We calculated the maximum shift of a host atom and outward shift of the neighbours of 18 scandium vacancies with PBE, using Quantum ESPRESSO. The results are given in the table.

| crystal | crystal structure | defect | max. shift of a host atom (Å) | mean outward shift of neighbours (Å) |
|---|---|---|---|---|
| ScHO2 | Pnma | Sc vacancy, cell of 31 atoms | 0.75 | 0.322 |
| ScInN2 | R-3m | Sc vacancy, +2% biaxial strain in the (0001) plane, cell of 27 atoms | 0.20 | 0.198 |
| YSc2N3 | P-3m1 | Sc vacancy (site 2 of 3), cell of 35 atoms | 0.17 | 0.169 |
| CsScCl3 | P6_3/mmc | Sc vacancy, cell of 29 atoms | 0.24 | 0.155 |
| ScN | rock salt | Sc vacancy, cell of 53 atoms | 0.14 | 0.139 |
| Sc2InN3 | P-3m1 | Sc vacancy, cell of 23 atoms | 0.14 | 0.134 |
| YScAlN3 | P3m1 | Sc vacancy, cell of 23 atoms | 0.17 | 0.124 |
| Sc4GaN5 | R-3m | Sc vacancy (site 2 of 2), cell of 39 atoms | 0.12 | 0.114 |
| Sc2AsPO8 | I-4m2 | Sc vacancy (site 1 of 2), cell of 35 atoms | 0.13 | 0.109 |
| Sc2AlN3 | P-3m1 | Sc vacancy (site 1 of 3), cell of 47 atoms | 0.11 | 0.099 |
| Sc3Al2N5 | R-3m | Sc vacancy (site 2 of 2), cell of 39 atoms | 0.11 | 0.096 |
| ScNbO4 | Pmc2_1 | Sc vacancy, cell of 23 atoms | 0.16 | 0.061 |
| ScCuS2 | P3m1 | Sc vacancy, cell of 35 atoms | 0.09 | 0.040 |
| ScNi2Si2 | I4/mmm | Sc vacancy, cell of 24 atoms | 0.05 | 0.000 |
| ScZr | P3m1 | Sc vacancy (site 2 of 5), cell of 39 atoms | 0.12 | -0.016 |
| ScCo2 | cubic Laves | Sc vacancy, cell of 23 atoms | 0.36 | -0.045 |
| Sc4GeTe7 | P-3m1 | Sc vacancy (site 1 of 2), cell of 35 atoms | 0.15 | -0.064 |
| LiScSn | half-Heusler | Sc vacancy, cell of 23 atoms | 0.86 | -0.862 |

We find no clear link between the maximum shift of a host atom and the outward shift of the neighbours here. The maximum shift of a host atom ranges from 0.05 Å for the Sc vacancy in ScNi2Si2 to 0.86 Å for the Sc vacancy in LiScSn.